Calculated values of effective electron mass, band gap and density across crystals of four elements

The table that follows reports the effective electron mass, band gap and density of 7 crystals of four elements, each calculated with PBE+D3(BJ) in VASP.

```json
[
  {"crystal": "LiInPCl", "structure": "R3m", "electron mass (mₑ)": 0.47, "band gap (eV)": 1.0, "density (g/cm³)": 3.51},
  {"crystal": "K4PbSeC", "structure": "R3m", "electron mass (mₑ)": 1.72, "band gap (eV)": 0.9, "density (g/cm³)": 2.93},
  {"crystal": "K2ZnSiH8", "structure": "P3m1", "electron mass (mₑ)": 0.88, "band gap (eV)": 2.3, "density (g/cm³)": 1.44},
  {"crystal": "NaNbSb2O6", "structure": "P4mm", "electron mass (mₑ)": 0.58, "band gap (eV)": 0.6, "density (g/cm³)": 5.25},
  {"crystal": "CsRbCd2Br6", "structure": "Fm-3m", "electron mass (mₑ)": 0.15, "band gap (eV)": 0.8, "density (g/cm³)": 4.54},
  {"crystal": "MgZnI2Br2", "structure": "Pmm2", "electron mass (mₑ)": 0.31, "band gap (eV)": 2.3, "density (g/cm³)": 4.17},
  {"crystal": "InBi3Se3S3", "structure": "R3m", "electron mass (mₑ)": 0.18, "band gap (eV)": 0.5, "density (g/cm³)": 6.86}
]
```

There is a broad tendency for the band gap to be smaller in crystals whose density is higher. The trend does not hold for MgZnI2Br2 and K4PbSeC. Although the density of MgZnI2Br2, 4.17 g/cm³, is higher than that of K4PbSeC, 2.93 g/cm³, its band gap is larger, at 2.3 eV against 0.9 eV.